This table holds calculated lattice parameter a and formation energy for 7 crystals of space group Pmmm that contain oxygen. The method was PBE, and the program SIESTA.

```
crystal     a (Å)  formation energy (eV/atom)
TaSbO5       3.89                      −1.817
SrCaTiRuO6   3.86                      −2.573
Na3InO2      3.45                      −0.980
MnCdO2       3.26                      −1.243
HfIr2WO8     3.16                      −1.725
Ir2RuWO8     3.13                      −1.188
HfSi2SnO8    3.00                      −2.347
```

Within this set, the lattice parameter a gives no clear indication of the formation energy. A nearly equal lattice parameter a (3.89 Å for TaSbO5, 3.86 Å for SrCaTiRuO6) does not bring an equal formation energy here: the values are −1.817 eV/atom and −2.573 eV/atom. The lattice parameter a ranges from 3.00 Å for HfSi2SnO8 to 3.89 Å for TaSbO5.